**Computed surface energy and mean nearest-neighbour distance of films with (11-20) faces**

The values of surface energy and mean nearest-neighbour distance in the table come from SevenNet-l3i5 calculations in SevenNet 0.13.0 on 11 films with (11-20) faces.

```json
[
  {"crystal": "Pd2TeSe(11-20)", "crystal structure": "P-6m2", "film": "8.1 Å", "surface energy (J/m²)": 0.26, "mean nearest-neighbour distance (Å)": 2.60},
  {"crystal": "Ga2SbAs(11-20)", "crystal structure": "R3m", "film": "4.2 Å", "surface energy (J/m²)": 0.40, "mean nearest-neighbour distance (Å)": 2.48},
  {"crystal": "CdHgS2(11-20)", "crystal structure": "P3m1", "film": "4.2 Å", "surface energy (J/m²)": 0.17, "mean nearest-neighbour distance (Å)": 2.48},
  {"crystal": "Ca2BrN(11-20)", "crystal structure": "R-3m", "film": "3.7 Å", "surface energy (J/m²)": 0.46, "mean nearest-neighbour distance (Å)": 2.40},
  {"crystal": "Al2AsP(11-20)", "crystal structure": "R3m", "film": "5.9 Å", "surface energy (J/m²)": 0.82, "mean nearest-neighbour distance (Å)": 2.38},
  {"crystal": "Fe(11-20)", "crystal structure": "hcp", "film": "4.9 Å", "surface energy (J/m²)": 1.86, "mean nearest-neighbour distance (Å)": 2.33},
  {"crystal": "NbN(11-20)", "crystal structure": "WC type", "film": "10.3 Å", "surface energy (J/m²)": 2.75, "mean nearest-neighbour distance (Å)": 2.17},
  {"crystal": "TaN(11-20)", "crystal structure": "WC type", "film": "10.2 Å", "surface energy (J/m²)": 2.52, "mean nearest-neighbour distance (Å)": 2.17},
  {"crystal": "HfMoN2(11-20)", "crystal structure": "P-6m2", "film": "4.4 Å", "surface energy (J/m²)": 1.85, "mean nearest-neighbour distance (Å)": 2.09},
  {"crystal": "Ga2CO(11-20)", "crystal structure": "R3m", "film": "9.9 Å", "surface energy (J/m²)": 1.14, "mean nearest-neighbour distance (Å)": 1.94},
  {"crystal": "LiTaO3(11-20)", "crystal structure": "R3c", "film": "5.1 Å", "surface energy (J/m²)": 0.92, "mean nearest-neighbour distance (Å)": 1.88}
]
```

Crystals with a higher surface energy mostly have a smaller mean nearest-neighbour distance. NbN(11-20) and LiTaO3(11-20) run against this tendency: NbN(11-20) has the higher surface energy of the two (2.75 J/m² against 0.92 J/m²), yet its mean nearest-neighbour distance, 2.17 Å, is larger than that of LiTaO3(11-20), 1.88 Å.